The table lists the degrees of spin polarisation near the Fermi level of 9 crystals that contain palladium, calculated with AM05 in Quantum ESPRESSO 7.5. Before these calculations, the crystal structures were relaxed with PBEsol. The mean atomic mass follows directly from the formula and is not a calculated value.

| crystal | structure | degree of spin polarisation (%) | mean atomic mass (u) |
|---|---|---|---|
| Co3Ni3Pd | R3 | 72 | 66 |
| Fe2Pd | P-6m2 | 14 | 73 |
| Ni2Pd | P-6m2 | 80 | 75 |
| Co2Pd | P-6m2 | 69 | 75 |
| NiPd | R-3m | 77 | 83 |
| FePd3 | Cu3Au type | 52 | 94 |
| Co2PdPt3Si3 | Amm2 | 73 | 99 |
| FePd2Pt | Pmmm | 31 | 116 |
| Co3PdPt3 | R3 | 57 | 124 |

The mean atomic mass gives no clear guide to the degree of spin polarisation near the Fermi level here. Of these, Ni2Pd has the highest degree of spin polarisation near the Fermi level (80 %) and Fe2Pd the lowest degree of spin polarisation near the Fermi level (14 %).